The table below lists the transverse speed of sound and elastic constant C11 of 15 crystals of two elements, all calculated with r2SCAN+SOC in the unnamed code.

\begin{tabular}{lrrr}
\hline
crystal & structure & transverse speed of sound (km/s) & C11 (GPa) \\
\hline
NaBi & P4/mmm & 1.35 & 51.30 \\
CdSe & wurtzite & 1.65 & 72.36 \\
CdS & wurtzite & 1.89 & 84.43 \\
LaPd3 & Cu3Au type & 2.16 & 179.22 \\
SnTe & rock salt & 2.17 & 124.31 \\
SnSe & rock salt & 2.30 & 136.31 \\
SnS & rock salt & 2.56 & 144.15 \\
NbZn2 & cubic Laves & 3.39 & 292.93 \\
HfN & rock salt & 3.46 & 613.61 \\
TiRu & CsCl type & 3.69 & 448.59 \\
Al2Mo & P6/mmm & 3.74 & 264.97 \\
NbN & rock salt & 3.93 & 678.10 \\
ReO3 & ReO3 type & 4.31 & 674.88 \\
WO3 & ReO3 type & 4.42 & 667.61 \\
MoO3 & ReO3 type & 5.29 & 587.52 \\
\hline
\end{tabular}

Sorting the crystals by transverse speed of sound reveals a general tendency for the elastic constant C11 to be higher where the transverse speed of sound is higher. The trend does not hold for every pair. For MoO3 the transverse speed of sound is 5.29 km/s, higher than the 3.93 km/s of NbN, but the elastic constant C11 of MoO3 is 587.52 GPa, which is lower than the 678.10 GPa found for NbN. For the 3 crystals that contain oxygen, the transverse speed of sound averages 4.67 km/s. The remaining entries average 2.69 km/s. For SnS 2.56 km/s, SnSe 2.30 km/s, SnTe 2.17 km/s, each step down the group of the varying element lowers the transverse speed of sound. The two ends of the range in transverse speed of sound are marked by MoO3, with 5.29 km/s, and by NaBi, with 1.35 km/s.